For 11 crystals that contain sulfur, the table gives the maximum atomic spin moments as calculated with LDA in PySCF. Structures come from an earlier relaxation with PBE+D3(BJ). The mean atomic mass follows from the formula alone and was not calculated.

| crystal | structure | max. spin moment of an atom (μB) | mean atomic mass (u) |
|---|---|---|---|
| VSeS | P-6m2 | 0.61 | 54.0 |
| ReMo3S8 | P-6m2 | 0.00 | 60.9 |
| VWSe2S2 | P-6m2 | 0.87 | 76.1 |
| VMoS4 | P-6m2 | 0.30 | 45.9 |
| ReMo3Se4S4 | P3m1 | 0.00 | 76.5 |
| ReMo3Se2S6 | P3m1 | 0.01 | 68.7 |
| VWSe2S2 | P-3m1 | 0.64 | 76.1 |
| ReWSeS3 | P3m1 | 0.40 | 90.9 |
| TiReTe2S2 | P-6m2 | 0.35 | 92.2 |
| ReMoSe2S2 | P-6m2 | 0.00 | 84.0 |
| ReWSe2S2 | P-6m2 | 0.00 | 98.7 |

With 76.5 u and 76.1 u, ReMo3Se4S4 and VWSe2S2 (P-3m1) are close in mean atomic mass, while their maximum atomic spin moment is clearly apart (0.00 μB and 0.64 μB). There is no clear link between mean atomic mass and maximum atomic spin moment here. Mean maximum atomic spin moment: 0.11 μB for the 7 crystals that contain rhenium, 0.60 μB for the others.